Crystals of space group C2/m that contain silicon, calculated band gaps

The table lists the band gaps of 10 crystals of space group C2/m that contain silicon, calculated with r2SCAN+rVV10 in VASP 6.6.1. The geometries come from a prior relaxation with r2SCAN. The mean atomic mass column follows directly from each formula.

```
crystal,mean atomic mass (u),band gap (eV)
LuYSi2O7,39.28,5.239
Y2Si2Se7,71.53,0.837
CoNi4Si10,38.30,0.000
Co3NiSi8,38.35,0.000
Ti2SiGe,49.11,0.000
Si,28.09,0.382
Co3Ni2Si10,38.34,0.000
NbWSi2Ge2,79.70,0.000
SiGe3,61.49,0.601
Y2Si2O7,31.45,5.332
```

Averaged over the 3 crystals that contain yttrium, the band gap is 3.803 eV. For the remaining crystals it is 0.140 eV. Band gap does not follow mean atomic mass in any clear way across these crystals.